# Point defects in crystals that contain tantalum compared by maximum shift of a host atom and outward shift of the neighbours

For 12 point defects in crystals that contain tantalum, the maximum shift of a host atom and outward shift of the neighbours were calculated in the unnamed code at the PBEsol level and are listed below.

```
crystal          crystal structure                                                             defect  max. shift of a host atom (Å)  mean outward shift of neighbours (Å)
TaNbAl6                       Cmmm                  Ta-on-Al antisite (site 2 of 3), cell of 32 atoms                          0.045                                  0.00
K3Ta2NbO9                   P4/mmm                                Nb-on-Ta antisite, cell of 30 atoms                          0.056                                  0.00
TaAlCu                        Amm2  Cu-on-Al antisite (next to 4 Al, 2 Cu and 6 Ta), cell of 36 atoms                          0.123                                 -0.02
Ti3Ta2Si3                     Ama2                         Si vacancy (site 3 of 3), cell of 31 atoms                          0.163                                 -0.01
TaAsP                         C2/m                                       Ta vacancy, cell of 35 atoms                          0.166                                  0.01
YTaSi2O8                     I-4m2                  Ta-on-Si antisite (site 2 of 2), cell of 36 atoms                          0.181                                  0.17
TiTaAl3Ag3                    Pmm2                                Al-on-Ti antisite, cell of 32 atoms                          0.251                                 -0.01
Ba3Sr2Ta2Nb2O15               P3m1                          O vacancy (site 1 of 5), cell of 23 atoms                          0.268                                  0.23
Y2TaNbO8                        C2                          Y vacancy (site 1 of 2), cell of 23 atoms                          0.282                                  0.15
Ta2F                          Fmmm                                        F vacancy, cell of 35 atoms                          0.282                                  0.28
SrTaO3            cubic perovskite                                       Ta vacancy, cell of 39 atoms                          0.291                                  0.10
Ba2LaTaO6                     Pmm2                          O vacancy (site 1 of 5), cell of 29 atoms                          0.318                                  0.23
```

Maximum shift of a host atom ranges from 0.045 Å for the Ta-on-Al antisite in TaNbAl6 up to 0.318 Å for the O vacancy in Ba2LaTaO6. Crystals with a larger outward shift of the neighbours mostly have a larger maximum shift of a host atom as well, though not in every case.

Compare the O vacancy in Ba3Sr2Ta2Nb2O15 with the Ta vacancy in SrTaO3. The outward shift of the neighbours of the O vacancy in Ba3Sr2Ta2Nb2O15 is larger (0.23 Å against 0.10 Å), yet its maximum shift of a host atom (0.268 Å) is smaller than that of the Ta vacancy in SrTaO3 (0.291 Å). Of the crystals in the table, 3 contain aluminium. Their mean maximum shift of a host atom is 0.140 Å, compared with 0.223 Å for the remainder.